**Mean nearest-neighbour distance, formation energy and density of crystals of space group P-3m1**

The table holds 10 crystals of space group P-3m1. It lists their mean nearest-neighbour distance, formation energy and density. SIESTA was used to compute these with vdW-DF-C09. The column for mean atomic mass needs no calculation. It follows directly from the formula.

| crystal | mean nearest-neighbour distance (Å) | formation energy (eV/atom) | mean atomic mass (u) | density (g/cm³) |
|---|---|---|---|---|
| Mg3P2 | 2.6015 | -0.66 | 27 | 2.3 |
| Mg3As2 | 2.6848 | -0.65 | 45 | 3.5 |
| Mg3Sb2 | 2.8950 | -0.38 | 63 | 4.0 |
| NbSn3S8 | 2.5394 | -0.74 | 59 | 4.5 |
| ZrAlN2 | 2.1464 | -1.59 | 37 | 5.8 |
| GeSnSe4 | 2.6904 | -0.27 | 85 | 5.8 |
| Mg3Bi2 | 2.9795 | -0.24 | 98 | 5.8 |
| GaSbI | 2.9456 | -0.22 | 106 | 6.0 |
| GeSnTe4 | 3.0058 | -0.09 | 117 | 6.6 |
| In2NiPdSn4 | 2.7098 | -0.16 | 109 | 7.8 |

Of all crystals here, GeSnTe4 has the highest formation energy. Its value is -0.09 eV/atom. The lowest formation energy is that of ZrAlN2, at -1.59 eV/atom. The formation energy mostly grows with the mean atomic mass. A few crystals may break this pattern. NbSn3S8 and Mg3P2 go against this tendency. NbSn3S8 has the higher mean atomic mass, 59 u against 27 u. Yet its formation energy is lower, -0.74 eV/atom against -0.66 eV/atom. In the series Mg3P2 -0.66 eV/atom, Mg3As2 -0.65 eV/atom, Mg3Sb2 -0.38 eV/atom, Mg3Bi2 -0.24 eV/atom, one element moves down its group. The formation energy increases every time.